**The volume per atom and maximum zone-centre phonon frequency without LO shift of crystals that contain oxygen**

For a first look at crystals that contain oxygen, the table shows the volume per atom and maximum zone-centre phonon frequency without LO shift of 12 of them, as calculated with rigid-ion Morse in LAMMPS. The mean atomic mass only depends on which atoms are in the formula, so it is not part of the calculated results.

```
crystal             volume per atom (Å³)  mean atomic mass (u)  max. phonon at Γ, no LO shift (cm⁻¹)
BaZrAl2O6 (P2_1/m)                 13.32                  37.9                                897.96
Zr4TiO10 (Immm)                    10.83                  38.2                                899.03
BaSc2ZrO6 (I-42m)                  13.00                  41.4                                841.93
Zr3GeO8 (P4/mmm)                   10.58                  39.5                                935.20
BaFe2SnO6 (R32)                    11.95                  46.4                                819.46
SrSc2ZrO6 (I-42m)                  12.69                  36.5                                889.15
SrCaO2 (P-3m1)                     15.34                  39.9                                594.98
Al2O3 (P-4m2)                      10.27                  20.4                                957.71
CaMgTi2O6 (Imm2)                   10.84                  25.6                                869.64
SiGeSnO6 (P2)                      17.99                  35.0                               1048.93
TiSiO4 (Pmn2_1)                     9.37                  23.3                                956.18
ZrGeO4 (I4_1/a)                    10.54                  38.0                                903.82
```

There is a tendency here: a higher maximum zone-centre phonon frequency without LO shift usually goes along with a lower mean atomic mass. The trend is not followed by Zr3GeO8 and CaMgTi2O6. The maximum zone-centre phonon frequency without LO shift of Zr3GeO8 is higher (935.20 cm⁻¹, against 869.64 cm⁻¹ for CaMgTi2O6), while the mean atomic mass of Zr3GeO8, at 39.5 u, is higher than the 25.6 u of CaMgTi2O6. Of all the crystals in the table, SiGeSnO6 has the highest maximum zone-centre phonon frequency without LO shift, 1048.93 cm⁻¹, and SrCaO2 has the lowest, 594.98 cm⁻¹. The crystals that contain germanium, 3 in all, have a mean maximum zone-centre phonon frequency without LO shift of 962.65 cm⁻¹, while the other crystals have a mean of 858.45 cm⁻¹.